The table lists the density of states near the Fermi level and mean nearest-neighbour distance of 9 films with (100) faces that contain iridium, calculated with PBE in Quantum ESPRESSO.

| crystal | crystal structure | film | DOS within 0.2 eV of the Fermi level (states/eV per atom) | mean nearest-neighbour distance (Å) |
|---|---|---|---|---|
| PdIr2(100) | I4/mmm | 6.9 Å | 1.810 | 2.64 |
| IrSi(100) | Pnma | 5.6 Å | 0.829 | 2.36 |
| PtIrO4(100) | Cmmm | 12.9 Å | 0.746 | 1.99 |
| LaIr2Si2(100) | I4/mmm | 4.1 Å | 0.708 | 2.45 |
| Ir3Te4Se2(100) | – | 10 Å, Se at the surface | 0.683 | 2.58 |
| Ir3Te4S2(100) | – | 10 Å, S at the surface | 0.677 | 2.52 |
| TaIrSi2(100) | Pmn2_1 | 6.2 Å | 0.640 | 2.46 |
| IrTe2(100) | – | 10 Å, Te at the surface | 0.521 | 2.62 |
| CoNiIrSi6(100) | I4mm | 3.9 Å | 0.428 | 2.32 |

Of all entries, PdIr2(100) has the largest mean nearest-neighbour distance, at 2.64 Å, while PtIrO4(100) has the smallest, at 1.99 Å. Here mean nearest-neighbour distance and density of states near the Fermi level vary without a clear connection. Similar in mean nearest-neighbour distance, at 2.64 Å and 2.62 Å, PdIr2(100) and IrTe2(100) differ clearly in density of states near the Fermi level, at 1.810 states/eV per atom and 0.521 states/eV per atom.